Each row gives the formation energy and lattice parameter c of one of 7 crystals of space group I-42m, as calculated with SG4 in VASP 6.6.1.

| crystal | formation energy (eV/atom) | c (Å) |
|---|---|---|
| Cu2ZnSnSe4 | -0.342 | 11.310 |
| Ag2HgSnSe4 | -0.188 | 12.141 |
| Cu2HgSnSe4 | -0.241 | 11.387 |
| In4GeSb2Te | -0.031 | 12.898 |
| GaAgHg2Te4 | -0.153 | 12.597 |
| Zn2GaAgTe4 | -0.270 | 12.111 |
| In4GeBi2Te | 0.043 | 13.128 |

On the whole, sorting by formation energy also sorts by lattice parameter c, with some departures. The tendency fails for Cu2HgSnSe4 and Zn2GaAgTe4. Although Cu2HgSnSe4 has the higher formation energy (-0.241 eV/atom against -0.270 eV/atom), its lattice parameter c is smaller (11.387 Å against 12.111 Å). The mean formation energy is -0.257 eV/atom among the 3 crystals that contain selenium and -0.103 eV/atom among the rest.